**Computed elastic constant C44, elastic constant C11, elastic constant C12 and lattice parameter a for crystals of space group P-3m1 that contain nitrogen**

Each row holds one of 12 crystals of space group P-3m1 that contain nitrogen, together with its elastic constant C44, elastic constant C11, elastic constant C12 and lattice parameter a. The values come from SevenNet-l3i5 calculations run in SevenNet.

```
crystal	C44 (GPa)	C11 (GPa)	C12 (GPa)	a (Å)
Hf2TiC2N	157.6	427.8	142.03	3.2180
HfTi2CN2	155.4	412.8	143.17	3.1204
ZrHf2C2N	144.5	422.6	147.52	3.2856
Ti2NbN3	141.3	423.4	196.60	3.0396
CrMoN2	113.0	385.3	196.95	2.8535
WMoN2	108.8	472.5	246.74	2.8638
Sc2AlN3	104.1	369.9	144.23	3.0955
ZrWMo2N4	101.3	477.1	305.72	2.9247
Sc2InN3	83.3	336.1	115.32	3.2543
Sc2GaN3	68.1	345.2	136.14	3.1575
SrCa2N2	40.4	114.7	52.58	3.9883
TaMo2C2N	0.2	375.9	229.62	3.0423
```

Across the table, a higher elastic constant C11 is mostly found in crystals whose elastic constant C12 is higher. Not every pair follows this. TaMo2C2N has a higher elastic constant C12 than Hf2TiC2N, 229.62 GPa against 142.03 GPa, yet its elastic constant C11 is lower: 375.9 GPa against 427.8 GPa. The highest elastic constant C11 in the table belongs to ZrWMo2N4, at 477.1 GPa, and the lowest to SrCa2N2, at 114.7 GPa.